Below, the table shows the maximum atomic spin moment and outward shift of the neighbours of 7 point defects in crystals that contain sulfur, as we calculate them with r2SCAN+rVV10 in the unnamed code.

| crystal | crystal structure | defect | max. spin moment of an atom (μB) | mean outward shift of neighbours (Å) |
|---|---|---|---|---|
| PbS | rock salt | S-on-Pb antisite, cell of 32 atoms | 0.44 | 0.032 |
| CaSO4 | Cmcm | Ca vacancy, cell of 47 atoms | 0.13 | 0.071 |
| CrPS4 | C2/m | Cr vacancy, cell of 35 atoms | 2.70 | 0.083 |
| CrSBr | Pmmn | Cr vacancy, cell of 35 atoms | 2.77 | 0.087 |
| Mo2TeS3 | P3m1 | Mo-on-Te antisite, cell of 24 atoms | 1.63 | -0.050 |
| CdPbSeS | R3m | Pb vacancy, cell of 27 atoms | 0.00 | -0.299 |
| SnS2 | CdI2 type | Sn vacancy, +1.6% biaxial strain in the (0001) plane, cell of 26 atoms | 0.36 | 0.021 |

As a rule, the table shows a larger outward shift of the neighbours for crystals whose maximum atomic spin moment is larger. Compared with the Ca vacancy in CaSO4, the Mo-on-Te antisite in Mo2TeS3 goes against the trend. It has a larger maximum atomic spin moment, 1.63 μB instead of 0.13 μB, and still its outward shift of the neighbours of -0.050 Å is smaller than the 0.071 Å of the Ca vacancy in CaSO4. The outward shift of the neighbours ranges from -0.299 Å for the Pb vacancy in CdPbSeS up to 0.087 Å for the Cr vacancy in CrSBr.